# Volume per atom, Young's modulus, density and formation energy for crystals of three elements

The table below lists the volume per atom, Young's modulus, density and formation energy of 16 crystals of three elements, calculated at the SevenNet-0 level with SevenNet 0.13.0.

```
crystal          structure  volume per atom (Å³)  Young's modulus (GPa)  density (g/cm³)  formation energy (eV/atom)
YFePt4               P-6m2                  17.8                 123.89             14.3                      −0.587
LuTaO4              P2_1/c                  12.5                 129.34              9.3                      −3.318
Nb2V3Mo               R-3m                  15.7                 106.88              7.7                      −0.088
KInPt         half-Heusler                  27.9                  49.16              6.9                      −0.147
Zr3Ti2N5              C2/m                  11.3                 301.43              6.4                      −1.711
In2CO                 P3m1                  16.9                  98.42              6.3                      −0.103
GdGa3O6               C2/m                  12.9                 138.26              5.9                      −2.238
Ba4CaO5             I4/mmm                  20.7                  77.45              5.4                      −2.584
MoSiC2               P-4m2                  11.6                 103.25              5.3                       0.203
Zn4TeSe3             P-43m                  25.1                  49.23              5.2                      −0.650
Y2Zr3Al3              Amm2                  22.6                  38.15              4.9                      −0.193
AlGa2As3              C222                  23.7                  74.67              4.6                      −0.404
Si5Ge6C               P3m1                  20.3                  83.10              4.0                       0.206
NaAgF3    cubic perovskite                  16.4                  24.28              3.8                      −1.663
Mg3HgS4                 Cm                  24.1                  50.61              3.5                      −1.078
Al4GaP5                I-4                  20.9                  81.09              2.6                      −0.609
```

At the top of the range for Young's modulus is Zr3Ti2N5, with 301.43 GPa. At the bottom is NaAgF3, with 24.28 GPa. On the whole, crystals with a higher Young's modulus have a smaller volume per atom. Compare AlGa2As3 with NaAgF3: Young's modulus 74.67 GPa against 24.28 GPa, volume per atom 23.7 Å³ against 16.4 Å³. Here the higher Young's modulus comes with a larger volume per atom, contrary to the tendency.